Point defects in crystals that contain silicon compared by maximum shift of a host atom and outward shift of the neighbours

The values of maximum shift of a host atom and outward shift of the neighbours in this table are calculated, not measured. They come from PBEsol runs in VASP for 13 point defects in crystals that contain silicon.

| crystal | crystal structure | defect | max. shift of a host atom (Å) | mean outward shift of neighbours (Å) |
|---|---|---|---|---|
| ZrHf2TiSi8 | C222 | Hf vacancy, cell of 23 atoms | 0.215 | −0.1 |
| ZrTiSi2 | P2_1/m | Ti vacancy, cell of 31 atoms | 0.115 | −0.1 |
| CsSi | Cmcm | Cs vacancy, cell of 35 atoms | 0.278 | 0.0 |
| RuSi | P2_13 | Si vacancy, cell of 31 atoms | 0.103 | 0.0 |
| MoSiC2 | R3m | C-on-Mo antisite, cell of 28 atoms | 0.337 | −0.2 |
| WMoSi4 | Cmmm | Si vacancy (next to 2 Mo, 5 Si and 3 W), cell of 35 atoms | 0.154 | 0.0 |
| Hf3Si3N8 | R3 | Si-on-Hf antisite, cell of 28 atoms | 0.360 | −0.2 |
| WSiC2 | P3m1 | C-on-Si antisite (site 2 of 2), cell of 32 atoms | 0.225 | −0.2 |
| Si5Sn | P3m1 | Si vacancy (site 2 of 5), cell of 23 atoms | 0.881 | −0.4 |
| TiSiC2 | P3m1 | Si vacancy, cell of 35 atoms | 1.764 | −0.7 |
| Cd4SiGeO8 | P2/m | O vacancy (next to 1 Si), cell of 27 atoms | 0.214 | 0.2 |
| TiSiO4 | F-43m | Si-on-Ti antisite, cell of 24 atoms | 0.151 | −0.2 |
| Si4Ge3Sn3 | R3m | Sn vacancy (next to 3 Ge and 1 Si), cell of 29 atoms | 0.687 | −0.6 |

Of all entries, the Si vacancy in TiSiC2 shows the largest maximum shift of a host atom (1.764 Å). The smallest maximum shift of a host atom belongs to the Si vacancy in RuSi (0.103 Å). Crystals with a larger maximum shift of a host atom mostly have a smaller outward shift of the neighbours. The tendency has exceptions. The Cs vacancy in CsSi has a larger maximum shift of a host atom than the Si-on-Ti antisite in TiSiO4, at 0.278 Å against 0.151 Å. Yet its outward shift of the neighbours is larger, at 0.0 Å against −0.2 Å. One more exception comes from the O vacancy in Cd4SiGeO8 and the Ti vacancy in ZrTiSi2. Although the maximum shift of a host atom of the O vacancy in Cd4SiGeO8 is larger at 0.214 Å, compared with 0.115 Å for the Ti vacancy in ZrTiSi2, the outward shift of the neighbours of the O vacancy in Cd4SiGeO8 is larger at 0.2 Å, compared with −0.1 Å for the Ti vacancy in ZrTiSi2. Averaged over the 3 crystals that contain carbon, the maximum shift of a host atom is 0.775 Å. Averaged over all others, it is 0.316 Å.